Below are mean nearest-neighbour distance, Fermi velocity and band gap for 7 crystals of space group R3m that contain sulfur. Every value is a calculated result. The calculations used r2SCAN and were run in VASP.

| crystal | mean nearest-neighbour distance (Å) | mean Fermi velocity (×10⁵ m/s) | band gap (eV) |
|---|---|---|---|
| ScNbCS | 2.3342 | 3.2 | 0.0 |
| NbTeS | 2.5877 | 1.8 | 0.0 |
| CuSbS2 | 2.3598 | 4.7 | 0.0 |
| AgAuSeS | 2.4294 | 4.7 | 0.0 |
| NbGaCS | 2.2419 | 4.1 | 0.0 |
| SnTeS | 2.8142 | 5.7 | 0.0 |
| YNbCS | 2.3902 | 3.2 | 0.0 |

In this table, the mean nearest-neighbour distance and the Fermi velocity show no clear relation. The mean nearest-neighbour distance is largest for SnTeS (2.8142 Å) and smallest for NbGaCS (2.2419 Å).